### Calculated degree of spin polarisation near the Fermi level and density for crystals that contain palladium

We calculated degree of spin polarisation near the Fermi level and density for 11 crystals that contain palladium with r2SCAN+rVV10, using VASP. The table gives the results.

```json
[
  {"crystal": "Ni3Pd", "structure": "R-3m", "degree of spin polarisation (%)": 73.7, "density (g/cm³)": 9.97},
  {"crystal": "Fe3Pd", "structure": "Cu3Au type", "degree of spin polarisation (%)": 70.6, "density (g/cm³)": 8.83},
  {"crystal": "FePd", "structure": "CsCl type", "degree of spin polarisation (%)": 72.9, "density (g/cm³)": 9.68},
  {"crystal": "CoPd", "structure": "WC type", "degree of spin polarisation (%)": 72.8, "density (g/cm³)": 10.57},
  {"crystal": "Co2Pd", "structure": "I4/mmm", "degree of spin polarisation (%)": 61.4, "density (g/cm³)": 10.15},
  {"crystal": "Fe2CoPd", "structure": "P3m1", "degree of spin polarisation (%)": 54.9, "density (g/cm³)": 9.10},
  {"crystal": "MnFePd2", "structure": "I-4m2", "degree of spin polarisation (%)": 25.6, "density (g/cm³)": 9.51},
  {"crystal": "FePd3", "structure": "Cu3Au type", "degree of spin polarisation (%)": 50.8, "density (g/cm³)": 10.92},
  {"crystal": "CoPd", "structure": "CsCl type", "degree of spin polarisation (%)": 77.4, "density (g/cm³)": 10.11},
  {"crystal": "FePd2Pt", "structure": "Pmmm", "degree of spin polarisation (%)": 49.2, "density (g/cm³)": 13.38},
  {"crystal": "MnPd3", "structure": "Cu3Au type", "degree of spin polarisation (%)": 33.9, "density (g/cm³)": 10.56}
]
```

The density and the degree of spin polarisation near the Fermi level show no clear relation in this table. CoPd (CsCl type) has the highest degree of spin polarisation near the Fermi level in the table, 77.4 %. The lowest degree of spin polarisation near the Fermi level, 25.6 %, belongs to MnFePd2.